Table of minimum direct gaps for crystals that contain rubidium

Values of minimum direct gaps for 8 crystals that contain rubidium follow. They were calculated with PBEsol in GPAW. Geometries come from a prior relaxation with PBE. Unlike the other columns, the mean atomic mass is taken from the formula. Calculations of this kind cannot tell whether each crystal can be made, and some of them exist only on paper.

| crystal | structure | minimum direct gap (eV) | mean atomic mass (u) |
|---|---|---|---|
| RbLuSe2 | R-3m | 2.39 | 104.6 |
| RbBiO2 | R-3m | 1.54 | 81.6 |
| Rb4AuRhC4 | P-3m1 | 0.63 | 69.0 |
| CsRbMg2Cl6 | P-6m2 | 4.76 | 48.0 |
| Rb2TiCl6 | Fm-3m | 2.15 | 47.9 |
| RbIO4 | F-43m | 2.54 | 46.1 |
| RbAlO2 | Pna2_1 | 3.43 | 36.1 |
| RbBe2BO3F2 | R32 | 5.86 | 22.3 |

The minimum direct gap ranges from 0.63 eV for Rb4AuRhC4 to 5.86 eV for RbBe2BO3F2. Crystals with a higher mean atomic mass mostly have a smaller minimum direct gap. Compared with Rb4AuRhC4, RbLuSe2 has the higher mean atomic mass (104.6 u against 69.0 u), yet its minimum direct gap of 2.39 eV is larger than the 0.63 eV of Rb4AuRhC4. Although CsRbMg2Cl6 and Rb2TiCl6 have almost equal mean atomic mass (48.0 u, 47.9 u), the minimum direct gap is 4.76 eV for CsRbMg2Cl6 and 2.15 eV for Rb2TiCl6.